## Calculated band gaps of crystals of space group Cm

For 10 crystals of space group Cm we calculated the band gaps with HSE06, using the unnamed code. The results are collected in the table below. The crystal structures used in these calculations had previously been relaxed with PBE. Mean atomic masses were computed from the chemical formulae and do not depend on the calculations.

```
crystal      mean atomic mass (u)  band gap (eV)
Hf4TeSe2S5                   96.7            0.8
MgCd3O4                      53.2            1.7
LaScTa2O8                    56.1            4.9
MgCoO2                       28.8            2.7
LaScTa2Se8                   98.1            1.1
V3MoO8                       31.4            0.0
AlGa4Sb3AsP                  77.7            1.0
Ga3SbAsPN2                   58.1            0.0
YSc2Al3N6                    28.7            2.1
HfCdO3                       67.8            3.6
```

The mean band gap is 2.6 eV for the 5 crystals that contain oxygen and 1.0 eV for those that do not. For the crystals in the table, the mean atomic mass and the band gap appear to be unrelated.